# Results for crystals of space group P-42m that contain sulfur: lattice parameter a and density

Below are the lattice parameter a and density of 11 crystals of space group P-42m that contain sulfur. All values were calculated with r2SCAN in the unnamed plane-wave code.

```
crystal     a (Å)  density (g/cm³)
Al2HgS4     5.218            4.008
Ga2HgS4     5.228            4.861
Cu2ZnSnS4   5.405            4.605
FeCu3Se2S2  5.416            4.875
LiTaCu2S4   5.494            4.031
LiCuS       5.534            3.977
In2HgS4     5.600            5.074
Sc2HgS4     5.735            3.764
Li6WSiS8    6.018            1.987
Li6WGeS8    6.033            2.148
Li6WSnS8    6.068            2.278
```

For density, the extremes were In2HgS4 at 5.074 g/cm³ and Li6WSiS8 at 1.987 g/cm³. A larger lattice parameter a tended to go with a lower density. This did not hold for In2HgS4 and Al2HgS4. In2HgS4 had a larger lattice parameter a (5.600 Å, against 5.218 Å for Al2HgS4), and yet its density was higher: 5.074 g/cm³ against 4.008 g/cm³. Across the table, the 3 crystals that contain tungsten had a mean density of 2.138 g/cm³, and the others one of 4.399 g/cm³. The series Li6WSiS8 1.987 g/cm³, Li6WGeS8 2.148 g/cm³, Li6WSnS8 2.278 g/cm³ differed in one element only, taken down a group, and the density rose throughout.

Some of these crystals exist only on paper, and the calculations did not show whether all of them can be made.